Distance to the site's neighbours and substitution energy of point defects in crystals that contain indium

Below are 13 point defects in crystals that contain indium. Their distance to the site's neighbours and substitution energy come from calculations with MACE-MPA-0 in MACE.

| crystal | crystal structure | defect | mean distance to neighbours (Å) | substitution energy (eV) |
|---|---|---|---|---|
| Sc2GaIn2N5 | R3m | O-doped, cell of 40 atoms | 2.345 | -3.00 |
| Ga4In2As5P | Pm | Ti-doped, cell of 24 atoms | 2.479 | 0.06 |
| GaInO3 | P6_3/mmc | N-doped, cell of 30 atoms | 1.922 | 4.06 |
| InBi2SbTe6 | – | Ti-doped, sheet, cell of 20 atoms | 2.862 | -0.84 |
| Ga5InN6 | R3 | Ni-doped, cell of 24 atoms | 2.012 | 3.37 |
| Sc3In2N5 | C2/m | Co-doped, cell of 30 atoms | 2.263 | 0.84 |
| InSb | zinc blende | Zr-doped, cell of 32 atoms | 2.821 | 0.54 |
| AlGaIn2N4 | I-4 | Zn-doped, cell of 32 atoms | 2.055 | 1.60 |
| GaInAsP | P3m1 | Cd-doped, cell of 32 atoms | 2.601 | 0.34 |
| In2SbP | R3m | Sn-doped, cell of 28 atoms | 2.781 | 0.42 |
| AlGa3In2N6 | P3m1 | C-doped, cell of 36 atoms | 1.999 | 2.91 |
| Sc3InN4 | Pmm2 | Hg-doped, +2% biaxial strain in the (001) plane, cell of 32 atoms | 2.365 | 6.38 |
| La2ScInO6 | P2_1/c | Pb-doped, cell of 40 atoms | 2.305 | 2.45 |

The distance to the site's neighbours and the substitution energy tend to move in opposite directions. A crystal with a larger distance to the site's neighbours usually has a lower substitution energy. An exception is Zr-doped InSb. Its distance to the site's neighbours is larger than that of O-doped Sc2GaIn2N5, at 2.821 Å against 2.345 Å. Its substitution energy is higher, though, at 0.54 eV against -3.00 eV. The defects carry no charge. Their energies count atoms as exchanged with the pure elements.